**Table of distance to the site's neighbours, density of states near the Fermi level and change in volume per atom for point defects in crystals that contain copper**

For 16 point defects in crystals that contain copper, distance to the site's neighbours, density of states near the Fermi level and change in volume per atom were calculated with PBE in VASP 6.6.1 and are given in the table.

| crystal | crystal structure | defect | mean distance to neighbours (Å) | DOS within 0.4 eV of the Fermi level (states/eV per atom) | change in volume (%) |
|---|---|---|---|---|---|
| Mg6CuSn | Amm2 | 4.17% In | 3.1806 | 0.39 | 0.20 |
| Cu3Ag3Sn2 | Pmm2 | 8.33% Au | 2.9201 | 0.28 | 0.13 |
| TiCu4W | F-43m | 12.5% Ta | 2.8965 | 1.11 | 0.47 |
| CuAu3 | P4/mmm | In-doped, +1.5% biaxial strain in the (001) plane, cell of 32 atoms | 2.8952 | 0.30 | 0.67 |
| Al2CuAg | Pmm2 | 12.5% In | 2.8927 | 0.31 | 2.12 |
| Al3CuAg2 | P3m1 | Ga-doped, cell of 24 atoms | 2.8631 | 0.31 | 0.24 |
| Ni4CuAgSn2 | P4/mmm | 12.5% Sb | 2.8417 | 0.58 | 0.09 |
| LuInCu2 | Heusler | Ag-doped, cell of 32 atoms | 2.8159 | 0.39 | -0.36 |
| CuAuSnBi | P3m1 | Ga-doped, cell of 36 atoms | 2.7821 | 0.39 | -0.76 |
| ZnAl4Cu | I422 | Cd-doped, cell of 24 atoms | 2.7795 | 0.28 | 4.32 |
| Al5Cu3 | Pm | 16.7% Ag | 2.7788 | 0.33 | 3.06 |
| Al4CoCu2Ir | Cmm2 | Ni-doped, cell of 32 atoms | 2.7620 | 0.18 | 0.41 |
| Zr3Cu4Si2 | P-62m | In-doped, cell of 27 atoms | 2.6056 | 0.44 | 2.47 |
| CaCu2Si2 | I4/mmm | 10% Ge | 2.4779 | 0.32 | 0.76 |
| CuO | P4_2/mmc | 25% Cl, +1% biaxial strain in the (001) plane | 2.2456 | 0.61 | 10.26 |
| MgZrCu2C2 | P4/mmm | 12.5% N | 1.9075 | 0.46 | -0.77 |

Of the crystals listed, Mg6CuSn with 4.17% In had the largest distance to the site's neighbours, 3.1806 Å, and MgZrCu2C2 with 12.5% N the smallest distance to the site's neighbours, 1.9075 Å. In this set, change in volume per atom and distance to the site's neighbours appeared unrelated. With a change in volume per atom of -0.76 %, Ga-doped CuAuSnBi was close to MgZrCu2C2 with 12.5% N at -0.77 %. In distance to the site's neighbours, however, the two stood apart, at 2.7821 Å and 1.9075 Å.